Below you'll find density and volume per atom for 10 crystals that contain carbon. These are calculated values. I used VASP 6.6.1 with rSCAN. The mean atomic mass only depends on the formula. It isn't one of the calculated values.

\begin{tabular}{lrrrr}
\hline
crystal & structure & density (g/cm³) & volume per atom (Å³) & mean atomic mass (u) \\
\hline
MgTl2C2 & P-3m1 & 9.0 & 16.892 & 91 \\
SrGeCO & P3m1 & 4.1 & 19.115 & 47 \\
Si3C & P3m1 & 2.7 & 14.656 & 24 \\
Rb2PdC2 & P-3m1 & 3.8 & 26.454 & 60 \\
Ca3SeC & Pm-3m & 2.9 & 24.010 & 42 \\
MgScGaC2 & P-4m2 & 3.7 & 14.483 & 33 \\
HfTiC2 & R-3m & 9.2 & 11.271 & 63 \\
SiC & Iba2 & 3.3 & 9.992 & 20 \\
HfSiC2 & P3m1 & 7.3 & 13.037 & 58 \\
Nb4Cr4CN3 & Amm2 & 7.7 & 11.319 & 53 \\
\hline
\end{tabular}

The density ranges from 2.7 g/cm³ for Si3C to 9.2 g/cm³ for HfTiC2. Mean atomic mass and density tend to go together. Where the mean atomic mass is higher, the density is usually higher too. Nb4Cr4CN3 and Rb2PdC2 are a counterexample. With 60 u against 53 u, Rb2PdC2 has the higher mean atomic mass. But its density is lower: 3.8 g/cm³, against 7.7 g/cm³ for Nb4Cr4CN3. Each atom in Rb2PdC2 takes up 26.454 Å³, in Nb4Cr4CN3 only 11.319 Å³. So Rb2PdC2 is less dense, although its atoms are heavier.